### Elastic constant C11 and maximum zone-centre phonon frequency without LO shift for a set of crystals that contain ruthenium

The table below gives the elastic constant C11 and maximum zone-centre phonon frequency without LO shift of 9 crystals that contain ruthenium. All values were calculated with SevenNet-l3i5 in SevenNet.

\begin{tabular}{lrrr}
\hline
crystal & structure & C11 (GPa) & max. phonon at Γ, no LO shift (cm⁻¹) \\
\hline
FeNiRu2Si8 & R3m & 158 & 409.5 \\
Fe3NiPtRu & P4mm & 198 & 375.5 \\
AlNiIrRu & R3m & 289 & 365.5 \\
SrRuS3 & cubic perovskite & 95 & 257.9 \\
Ta4Ru2C3N3 & P-62m & 294 & 714.9 \\
AlRu2W & Heusler & 273 & 238.2 \\
Al4Co2RhRu & I4/mmm & 319 & 345.9 \\
TiAgRu2 & Heusler & 190 & 221.9 \\
PtRu5 & R32 & 363 & 225.9 \\
\hline
\end{tabular}

In this table, the maximum zone-centre phonon frequency without LO shift and the elastic constant C11 show no clear relation. The 3 crystals that contain aluminium have a mean elastic constant C11 of 294 GPa. For the others, the mean is 216 GPa. Of the crystals in the table, PtRu5 has the highest elastic constant C11 (363 GPa) and SrRuS3 the lowest (95 GPa).